## Band gaps for a set of crystals of three elements

For 14 crystals of three elements I computed the band gaps with PBE+D3 in VASP, and the results are collected in the table below. The geometries used here come from an earlier relaxation with PBEsol. The mean atomic mass does not depend on the calculations at all, as it is fixed by the formula.

```
crystal    structure  band gap (eV)  mean atomic mass (u)
K2Na3Cl5      I4/mmm           4.97                    32
ZnSeO3          Pnma           3.60                    38
AlGaO3            Cm           3.20                    29
CaSb2O6        P-31m           2.85                    42
MgGeN2        Pna2_1           2.80                    31
Be3CdO4         Amm2           2.33                    25
Al3Ga2As5         C2           1.40                    60
Ge3SnO8         Cmmm           1.22                    39
GaInP2         P-4m2           1.05                    62
Al3Ga2Sb5         C2           0.90                    83
SnPI              Cm           0.47                    92
Zn3SnO4         P3m1           0.00                    47
Ga2PN           Ima2           0.00                    46
Ga2AsN           R3m           0.00                    57
```

Taking only the 3 crystals that contain phosphorus, the average band gap is 0.51 eV, compared with 2.12 eV for those that do not. Crystals with a higher mean atomic mass tend to have a smaller band gap, though the trend is not strict. The trend breaks for ZnSeO3 relative to Be3CdO4, where a higher mean atomic mass (38 u rather than 25 u) comes with a band gap that is larger, namely 3.60 eV rather than 2.33 eV.